Calculated bulk modulus, transverse speed of sound, Young's modulus and formation energy are given here for 8 crystals that contain lead. The method is PBEsol, and the program is the unnamed code.

\begin{tabular}{lrrrrr}
\hline
crystal & structure & bulk modulus (GPa) & transverse speed of sound (km/s) & Young's modulus (GPa) & formation energy (eV/atom) \\
\hline
GeSnPb2Se4 & P4/mmm & 55.99 & 2.1 & 83.3 & -0.393 \\
LaAuPb & P6\_3mc & 71.44 & 1.8 & 92.3 & -0.728 \\
ScVPb2O6 & Amm2 & 83.68 & 2.2 & 93.7 & -2.232 \\
ZrPb2 & Cmcm & 80.79 & 1.8 & 92.3 & -0.129 \\
LiPbBO4 & I-4 & 76.22 & 2.4 & 88.0 & -1.720 \\
Sn3PbSe3S & P4/mmm & 58.07 & 2.2 & 78.1 & -0.457 \\
SrTi2PbO6 & Pmm2 & 122.35 & 3.3 & 180.0 & -2.818 \\
Ca3La3CdPb & R-3m & 32.84 & 1.8 & 47.5 & -0.224 \\
\hline
\end{tabular}

The table shows a tendency. As the transverse speed of sound grows, the formation energy mostly falls. The tendency fails for GeSnPb2Se4 and LaAuPb. The transverse speed of sound is 2.1 km/s for GeSnPb2Se4 and 1.8 km/s for LaAuPb. The formation energy is -0.393 eV/atom for GeSnPb2Se4 and -0.728 eV/atom for LaAuPb, so that of GeSnPb2Se4 is higher. The mean formation energy is -2.257 eV/atom for crystals that contain oxygen. There are 3 of them. The remaining crystals average -0.386 eV/atom. The formation energy ranges from -2.818 eV/atom for SrTi2PbO6 to -0.129 eV/atom for ZrPb2.